Table of outward shift of the neighbours and defect formation energy for 9 point defects in crystals that contain rhodium. The calculations were done in the unnamed code with r2SCAN.

| crystal | crystal structure | defect | mean outward shift of neighbours (Å) | defect formation energy (eV) |
|---|---|---|---|---|
| YRh3C | Pm-3m | Y vacancy, cell of 39 atoms | -0.010 | 4.8 |
| LaRh3B2 | P6/mmm | La-on-Rh antisite, cell of 36 atoms | 0.303 | 3.4 |
| ZnRh2O4 | spinel | Rh-on-Zn antisite, cell of 56 atoms | 0.093 | 3.3 |
| Al4RhRu3 | Im-3m | Ru vacancy, cell of 31 atoms | 0.031 | 1.7 |
| Pt5Rh3 | I4/mmm | Pt vacancy (next to 8 Pt and 4 Rh), cell of 31 atoms | -0.064 | 0.9 |
| RhGe | Pnma | Ge-on-Rh antisite, cell of 32 atoms | 0.180 | 0.8 |
| ScRh | CsCl type | Rh-on-Sc antisite, cell of 32 atoms | 0.048 | 0.2 |
| LiRh2Si2 | P4/mbm | Li-on-Si antisite, cell of 30 atoms | 0.008 | -0.2 |
| Al3Rh2Ru | P4/mmm | Rh-on-Ru antisite, cell of 24 atoms | 0.017 | -1.0 |

Sorting by defect formation energy leaves the outward shift of the neighbours column without any clear trend. The Y vacancy in YRh3C comes out with the highest defect formation energy, 4.8 eV. The lowest defect formation energy belongs to the Rh-on-Ru antisite in Al3Rh2Ru, at -1.0 eV. For the record: neutral defects only, and the energies assume atoms are exchanged with the pure elements.